### Survey of crystals of space group R3m that contain arsenic: minimum direct gaps

Calculations with HSE06+D3(BJ) in VASP 6.6.1 give the minimum direct gaps of the 10 crystals of space group R3m that contain arsenic listed below. All calculations start from structures that had been relaxed with PBE. The column of mean atomic masses is derived from the formulas rather than computed.

```
crystal,mean atomic mass (u),minimum direct gap (eV)
Al4AsP3,34,3.042
Al2AsP,40,2.914
Ga5As2P3,59,1.715
AlInAsP,62,1.387
Al2SbAs,63,1.059
Al2Ga2InAs5,68,0.956
In5As2P3,82,0.623
AlInSbAs,85,0.602
GaInSbAs,95,0.248
AgBiAsI,130,1.069
```

Crystals with a higher mean atomic mass mostly have a smaller minimum direct gap. AgBiAsI and In5As2P3 go against the tendency. With 130 u against 82 u, the mean atomic mass of AgBiAsI is higher, while its minimum direct gap, 1.069 eV, is larger than that of In5As2P3, 0.623 eV.

Of all entries, Al4AsP3 shows the largest minimum direct gap and GaInSbAs the smallest minimum direct gap. Among the 5 crystals that contain indium, the mean minimum direct gap is 0.763 eV. The other crystals give a mean of 1.960 eV.